Calculations with PBE+D3 in VASP 6.6.1 gave the ionisation energy and mean nearest-neighbour distance shown here. The set covers 6 sheets that contain selenium.

| crystal | form | ionisation energy (eV) | mean nearest-neighbour distance (Å) |
|---|---|---|---|
| As2Se3 | 2 layers | 5.29 | 2.6693 |
| SnSeS | 2 layers | 6.31 | 2.6486 |
| Bi2Te2Se | 3 layers | 5.11 | 3.0682 |
| Sb2Se3 | 2 layers | 5.06 | 2.6754 |
| Al2SeS | single layer | 6.02 | 2.3912 |
| Bi2Se3 | turned 180°, Se over Bi | 5.68 | 2.9112 |

Of all entries, Bi2Te2Se shows the largest mean nearest-neighbour distance, 3.0682 Å. At the other end is Al2SeS, with 2.3912 Å. In most cases, where the mean nearest-neighbour distance is larger, the ionisation energy is lower. Compare SnSeS and Al2SeS. SnSeS has the larger mean nearest-neighbour distance, 2.6486 Å against 2.3912 Å. Its ionisation energy, 6.31 eV, is still higher than the 6.02 eV of Al2SeS.